Calculated band gap and volume per atom of crystals that contain silver

Listed below are the band gap and volume per atom of 9 crystals that contain silver, as calculated in ABINIT with PBEsol. The column for the mean atomic mass is derived from the formula of each crystal rather than from the calculations.

| crystal | structure | band gap (eV) | volume per atom (Å³) | mean atomic mass (u) |
|---|---|---|---|---|
| Ag2Te | I4/mmm | 0.0 | 23.9 | 114.45 |
| BaAgAs | P6_3/mmc | 0.0 | 26.9 | 106.71 |
| TiAg4Se4 | I-42m | 1.0 | 23.9 | 88.36 |
| Ag5Br4F | I4/mmm | 0.0 | 22.6 | 87.80 |
| LiAgTe | half-Heusler | 0.3 | 22.2 | 80.80 |
| Cu2AgCl3 | I-4m2 | 0.3 | 20.6 | 56.89 |
| GaAgO2 | P6_3/mmc | 0.7 | 11.9 | 52.40 |
| KAg2PS4 | I-42m | 1.1 | 21.9 | 51.76 |
| Na2ScAgF6 | Fm-3m | 1.9 | 16.2 | 31.28 |

A tendency can be observed for the band gap to be smaller in crystals whose mean atomic mass is higher, though not without exceptions. TiAg4Se4 departs from this tendency: its mean atomic mass is higher than that of Cu2AgCl3 (88.36 u against 56.89 u), yet its band gap is larger (1.0 eV against 0.3 eV). TiAg4Se4 and Ag5Br4F have nearly the same mean atomic mass (88.36 u and 87.80 u), yet their band gap differs clearly (1.0 eV against 0.0 eV).